# Crystals that contain phosphorus: minimum direct gaps

Below are minimum direct gaps of 13 crystals that contain phosphorus, calculated with LDA using GPAW. The crystal structures were relaxed beforehand with r2SCAN+D3(BJ). The column of mean atomic mass is taken from the formulas alone.

```
crystal	mean atomic mass (u)	minimum direct gap (eV)
AsPO4 (Pnma)	28.3	4.9
P2O3 (Fd-3m)	22.0	4.0
P4S5 (P2_1/m)	31.6	2.1
PI3 (R-3)	102.9	2.1
ZrTiP2Cl2 (Pm)	45.3	1.5
Sn2AsPCl2 (Pm)	69.0	1.3
TiPBr (P3m1)	52.9	1.2
SiP (Cmc2_1)	29.5	1.2
B2PN (Amm2)	16.7	1.2
PCl5 (P4/nmm)	34.7	0.9
Cu2WP2Cl2 (Fmm2)	63.4	0.8
AlBP2 (Pmm2)	24.9	0.7
AlB7P8 (Pmm2)	21.9	0.6
```

The minimum direct gap is largest for AsPO4 and smallest for AlB7P8, at 4.9 eV and 0.6 eV respectively. In this table, mean atomic mass and minimum direct gap show no clear relation.